The maximum shift of a host atom and outward shift of the neighbours of niobium vacancies from calculation

For 15 niobium vacancies, the maximum shift of a host atom and outward shift of the neighbours were computed with Quantum ESPRESSO 7.5 using PBEsol. The values are collected in the table below.

\begin{tabular}{lrrrr}
\hline
crystal & crystal structure & defect & max. shift of a host atom (Å) & mean outward shift of neighbours (Å) \\
\hline
Nb2SeCO2 & P2\_1 & Nb vacancy (next to 2 C and 2 O), cell of 23 atoms & 0.811 & 0.3 \\
NbS2 & – & Nb vacancy, sheet, cell of 35 atoms & 0.149 & 0.1 \\
NbN & WC type & Nb vacancy, cell of 35 atoms & 0.160 & 0.1 \\
K2TaNbO6 & Fm-3m & Nb vacancy, cell of 39 atoms & 0.122 & 0.1 \\
TaNb3N4 & P-6m2 & Nb vacancy (site 2 of 2), cell of 31 atoms & 0.142 & 0.1 \\
NbMoCN & P3m1 & Nb vacancy, cell of 35 atoms & 0.087 & 0.1 \\
TaNbCN & R3m & Nb vacancy, cell of 27 atoms & 0.136 & 0.0 \\
TiNbRu2 & Heusler & Nb vacancy, cell of 31 atoms & 0.108 & 0.0 \\
NbVC2 & R-3m & Nb vacancy, cell of 27 atoms & 0.124 & 0.0 \\
TiNb2AlC2 & P3m1 & Nb vacancy (site 1 of 4), cell of 47 atoms & 0.090 & 0.0 \\
TiNbB4 & P6/mmm & Nb vacancy, cell of 23 atoms & 0.039 & 0.0 \\
NbP & I4\_1md & Nb vacancy, cell of 35 atoms & 0.078 & 0.0 \\
NbMo2 & CdI2 type & Nb vacancy, cell of 26 atoms & 0.099 & 0.0 \\
TaNbMo2 & I4/mmm & Nb vacancy, −3\% biaxial strain in the (001) plane, cell of 31 atoms & 0.058 & -0.1 \\
NbZn3 & Cu3Au type & Nb vacancy, cell of 31 atoms & 0.072 & -0.1 \\
\hline
\end{tabular}

No crystal in the table exceeds the Nb vacancy in Nb2SeCO2 in maximum shift of a host atom (0.811 Å), and none falls below the Nb vacancy in TiNbB4 (0.039 Å). Crystals with a larger outward shift of the neighbours tend to have a larger maximum shift of a host atom as well. A comparison of the Nb vacancy in NbMoCN with the Nb vacancy in TaNbCN runs the other way. With 0.1 Å against 0.0 Å, the outward shift of the neighbours of the Nb vacancy in NbMoCN is larger, while its maximum shift of a host atom, 0.087 Å against 0.136 Å, is smaller.